**Results for films with (110) faces: surface energy and mean nearest-neighbour distance**

For 10 films with (110) faces, the table gives the surface energy and mean nearest-neighbour distance as calculated with PBE in CP2K.

| crystal | crystal structure | film | surface energy (J/m²) | mean nearest-neighbour distance (Å) |
|---|---|---|---|---|
| Pt(110) | fcc | 8.4 Å | 1.990 | 2.7222 |
| PbS(110) | rock salt | 6.4 Å | 0.597 | 2.9385 |
| CoNiSi2(110) | Pmc2_1 | 8.2 Å | 1.807 | 2.2489 |
| Ti2N(110) | I4_1/amd | 4.4 Å | 2.688 | 1.9729 |
| LaC2(110) | I4/mmm | 5.6 Å | 0.579 | 1.7446 |
| Mo(110) | bcc | 4.5 Å | 2.734 | 2.5601 |
| CoMo2S4(110) | C2/m | 9.2 Å | 0.919 | 2.3010 |
| AgInTe2(110) | I-42d | 9.3 Å | 0.230 | 2.7926 |
| ZrHfC2(110) | P4/mmm | 7.0 Å | 1.795 | 2.2694 |
| ZnCdO2(110) | P4/mmm | 6.9 Å | 0.405 | 2.1964 |

Knowing the surface energy of a crystal here says little about its mean nearest-neighbour distance.